Distance to the site's neighbours, substitution energy and change in volume per atom computed for a set of point defects in crystals that contain hafnium

Each of the 8 point defects in crystals that contain hafnium in the table was calculated with PET-OMat-S in UPET, and the table gives the resulting distance to the site's neighbours, substitution energy and change in volume per atom.

```
crystal,crystal structure,defect,mean distance to neighbours (Å),substitution energy (eV),change in volume (%)
HfTaCN,Cm,"Zr-doped, cell of 24 atoms",2.2992,0.1,0.290
ZrHf2C3,Immm,"B-doped, cell of 30 atoms",2.3826,1.3,0.674
Hf4TiN5,I4/mmm,"Zr-doped, cell of 50 atoms",2.2776,0.0,0.185
Zr2HfN3,Pmmn,"Ti-doped, cell of 24 atoms",2.2519,0.3,-1.169
HfNi2Si2,I4/mmm,"As-doped, cell of 45 atoms",2.3282,0.7,0.451
HfSi2,Cmcm,"Sn-doped, cell of 30 atoms",2.8119,0.8,1.843
ZrHf3O8,P-4m2,"Ta-doped, cell of 48 atoms",1.9360,2.1,-0.832
HfTiN2,Pmmm,"S-doped, +0.5% biaxial strain in the (100) plane, cell of 32 atoms",2.4189,2.3,1.615
```

There is a general tendency for a larger change in volume per atom to go with a larger distance to the site's neighbours. The comparison of Ta-doped ZrHf3O8 with Ti-doped Zr2HfN3 runs against the tendency: the change in volume per atom of Ta-doped ZrHf3O8 is larger (−0.832 % against −1.169 %), whereas its distance to the site's neighbours is smaller (1.9360 Å against 2.2519 Å). Of the crystals in the table, 3 contain zirconium. Their mean change in volume per atom is −0.442 %, against 0.877 % for the others.

All defects considered here are neutral. Their energies refer to atoms exchanged with the pure elements.